Calculations with r2SCAN in VASP provide the volume per atom and density of the 9 crystals of space group C2/m shown in the table below. Unlike the other quantities, the mean atomic mass is not calculated but derived from the chemical formula.

```
crystal    volume per atom (Å³)  density (g/cm³)  mean atomic mass (u)
CrP2                       12.5              5.0                    38
W3Mo2                      15.9             15.6                   149
Al4CuRh                    14.0              5.4                    46
Hf5TiC2N4                  11.5             12.3                    85
Hf5NbN6                    11.4             13.0                    89
SnPb3S4                    26.1              6.9                   109
GeSn4PbS6                  24.7              5.3                    79
Ba2LaSbO6                  16.1              6.5                    63
K2BrCl                     33.5              2.4                    48
```

Of the crystals listed, W3Mo2 has the highest density, at 15.6 g/cm³, and K2BrCl the lowest density, at 2.4 g/cm³. A higher mean atomic mass is, for the most part, accompanied by a higher density. SnPb3S4 departs from this tendency. Its mean atomic mass is higher than that of Hf5TiC2N4 (109 u against 85 u), yet its density is lower (6.9 g/cm³ against 12.3 g/cm³). It may appear surprising that SnPb3S4 is less dense than Hf5TiC2N4 while having heavier atoms. The explanation lies in the volume per atom, which is 26.1 Å³ for SnPb3S4 and 11.5 Å³ for Hf5TiC2N4. As density is mass over volume per atom, this difference fully accounts for the result.

Calculations such as these do not indicate whether all of the crystals can be made. Certain of them exist solely on paper.